Computed transverse speed of sound and Poisson's ratio for crystals that contain yttrium

We calculated the transverse speed of sound and Poisson's ratio of 14 crystals that contain yttrium with PET-OMat-S, using UPET 0.3.1, and collect the results here.

```
crystal    structure  transverse speed of sound (km/s)  Poisson's ratio
YSc4N5          C2/m                               5.5           0.1954
Y3Sc2AlN6       P2/m                               4.6           0.2374
Y6ScGaN8        C2/m                               4.0           0.2522
YCoO3           Pnma                               3.7           0.2772
LaY3Al8         C2/m                               3.7           0.1916
YAlIn2N4        C2/m                               3.6           0.2691
LaYNi2C4        Pmm2                               3.4           0.2831
LuYV2O8          I-4                               3.1           0.3256
YAs        rock salt                               3.0           0.2300
Th3YP8            Pm                               2.9           0.2503
YRe2GeC         Cmcm                               2.4           0.3499
YNiIr           Pma2                               2.3           0.3202
YNiPt4          Cmmm                               2.1           0.3301
Y2AlGaP4          Cm                               1.9           0.3785
```

In this table, YSc4N5 has the highest transverse speed of sound, at 5.5 km/s, and Y2AlGaP4 the lowest, at 1.9 km/s. As a rule, the transverse speed of sound is lower where the Poisson's ratio is higher, with some exceptions. One exception is YCoO3, with a Poisson's ratio of 0.2772 and a transverse speed of sound of 3.7 km/s, compared with YAs, with a Poisson's ratio of 0.2300 and a transverse speed of sound of 3.0 km/s. Its Poisson's ratio is higher, but its transverse speed of sound is higher. The Poisson's ratio of YSc4N5 (0.1954) is close to that of LaY3Al8 (0.1916), yet their transverse speed of sound differs clearly, at 5.5 km/s and 3.7 km/s.